The table below lists the gap between filled and empty levels, distance to the site's neighbours, maximum atomic spin moment and change in volume per atom of 10 point defects in crystals that contain oxygen. I calculated all values with PBE in Quantum ESPRESSO.

```
crystal	crystal structure	defect	gap between filled and empty levels (eV)	mean distance to neighbours (Å)	max. spin moment of an atom (μB)	change in volume (%)
Na5MnO4	Pmn2_1	6.25% N	0.2	1.7307	2.8	0.504
TiVO3	R3c	Hf-doped, cell of 40 atoms	0.3	2.0985	1.5	1.684
Ba2LaTaO6	R-3	16.7% N	0.1	2.0648	0.6	1.815
HfTiO4	Cm	4.17% N	0.7	2.1204	0.6	0.724
SrZrO3	cubic perovskite	16.7% N	0.0	2.1546	0.6	2.131
HfTi2GeO8	P2/m	N-doped, cell of 24 atoms	0.6	2.0193	0.6	0.771
WO3	P-42_1m	8.33% N	0.1	1.9132	0.6	0.807
SrTiO3	cubic perovskite	N-doped, cell of 40 atoms	0.0	1.9748	0.5	0.547
BaTiO3	Amm2	5.56% Cl	0.0	2.4219	0.2	4.828
AlGaO3	R-3	Pb-doped, cell of 40 atoms	0.0	2.2726	0.1	4.675
```

As a tendency, the gap between filled and empty levels and the maximum atomic spin moment rise together in this table. Compare HfTiO4 with 4.17% N with Na5MnO4 with 6.25% N. Although HfTiO4 with 4.17% N has the larger gap between filled and empty levels, 0.7 eV against 0.2 eV, its maximum atomic spin moment of 0.6 μB is smaller than that of Na5MnO4 with 6.25% N, 2.8 μB. Averaged over the 5 crystals that contain titanium, the gap between filled and empty levels is 0.3 eV, compared with 0.1 eV for the remaining crystals.